Zinc vacancies: maximum shift of a host atom and outward shift of the neighbours

Calculated values of maximum shift of a host atom and outward shift of the neighbours are given below for 10 zinc vacancies. All were obtained with Stillinger-Weber using LAMMPS.

```
crystal       crystal structure                                                defect  max. shift of a host atom (Å)  mean outward shift of neighbours (Å)
Zn3SeS2                     R3m            Zn vacancy (site 1 of 6), cell of 35 atoms                           0.04                                 -0.04
Zn2Hg3Te4Se                 R3m  Zn vacancy (next to 3 Se and 1 Te), cell of 29 atoms                           0.30                                  0.21
Zn6SeS5                    P3m1            Zn vacancy (site 1 of 6), cell of 35 atoms                           0.33                                 -0.33
ZnS                         R3m            Zn vacancy (site 3 of 5), cell of 29 atoms                           0.33                                 -0.32
Zn2SeS                       Cm            Zn vacancy (site 2 of 6), cell of 23 atoms                           0.36                                 -0.33
Zn4Cd2Te3Se3               P3m1            Zn vacancy (site 2 of 4), cell of 35 atoms                           0.36                                 -0.28
Zn3CdSe2S2                 P3m1           Zn vacancy (next to 4 Se), cell of 31 atoms                           0.37                                 -0.36
ZnHg3Te2Se2                  Cm                          Zn vacancy, cell of 31 atoms                           0.42                                 -0.05
Zn3Te2Se                   P3m1            Zn vacancy (site 4 of 6), cell of 35 atoms                           0.42                                 -0.39
HgZnTe2                   P-4m2                          Zn vacancy, cell of 31 atoms                           0.46                                 -0.44
```

Crystals with a larger maximum shift of a host atom tend to have a smaller outward shift of the neighbours. This tendency is not followed by the Zn vacancy in ZnHg3Te2Se2 and the Zn vacancy in Zn6SeS5. Although the Zn vacancy in ZnHg3Te2Se2 has the larger maximum shift of a host atom (0.42 Å against 0.33 Å), its outward shift of the neighbours is larger (-0.05 Å against -0.33 Å). The mean outward shift of the neighbours amounts to -0.09 Å among the 3 crystals that contain mercury and to -0.29 Å among the rest.